**Crystals that contain germanium and their calculated density and volume per atom**

This table covers 6 crystals that contain germanium. For each crystal it gives the density and volume per atom. The values come from calculations with LDA, run in VASP 6.6.1.

| crystal | density (g/cm³) | volume per atom (Å³) |
|---|---|---|
| Sr6SiGeO2 (P4/mmm) | 4.52 | 24.16 |
| GeS2 (P3_221) | 3.50 | 21.60 |
| Ni4SiGe3 (Pm) | 7.99 | 12.49 |
| HfTiSi3Ge (C2) | 7.09 | 14.97 |
| Th2SiGeO8 (I-4m2) | 7.06 | 13.59 |
| ZrHfTi2Si2Ge2 (Pm) | 7.34 | 16.03 |

Among these crystals, the volume per atom is largest for Sr6SiGeO2 (24.16 Å³). It is smallest for Ni4SiGe3 (12.49 Å³). As a rule, a larger volume per atom goes with a lower density in this table. Compare ZrHfTi2Si2Ge2 with Th2SiGeO8. The volume per atom is larger for ZrHfTi2Si2Ge2 (16.03 Å³ against 13.59 Å³). The density is higher for ZrHfTi2Si2Ge2 (7.34 g/cm³ against 7.06 g/cm³). This runs against the tendency. Density is the mean atomic mass divided by the volume per atom. With mass in u and volume in Å³, multiply by 1.6605 to get g/cm³.